9 crystals that contain tantalum listed. Their volume per atom and density were calculated with PET-OMAD-S, run in UPET. Mean atomic mass was taken from the chemical formula. No calculation involved.

\begin{tabular}{lrrr}
\hline
crystal & mean atomic mass (u) & volume per atom (Å³) & density (g/cm³) \\
\hline
ZrTiTaSi6 (P2) & 54.28 & 14.771 & 6.1 \\
TaPt2W5 (P-4m2) & 186.29 & 15.725 & 19.7 \\
TiTaV2C4 (P2/c) & 47.34 & 9.584 & 8.2 \\
TaNb2N3 (C2/m) & 68.13 & 10.513 & 10.8 \\
Ta3Rh (Cu3Au type) & 161.44 & 16.707 & 16.0 \\
TaVC2 (R-3m) & 63.98 & 9.884 & 10.7 \\
Zr3Ta2 (P3m1) & 127.11 & 20.308 & 10.4 \\
TaN (P6\_3/mmc) & 97.48 & 10.636 & 15.2 \\
TaAl6W (P4/mmm) & 65.84 & 15.182 & 7.2 \\
\hline
\end{tabular}

Zr3Ta2 has the largest volume per atom in the table, 20.308 Å³. TiTaV2C4 has the smallest, 9.584 Å³. Crystals with a larger volume per atom mostly have a higher mean atomic mass too. Not without exceptions. Compare ZrTiTaSi6 and TaNb2N3. ZrTiTaSi6 has the larger volume per atom, 14.771 Å³ against 10.513 Å³. But its mean atomic mass is lower, 54.28 u against 68.13 u. Zr3Ta2 also goes against the trend when compared with TaPt2W5. Its volume per atom is larger (20.308 Å³ vs. 15.725 Å³). Yet its mean atomic mass is lower (127.11 u vs. 186.29 u).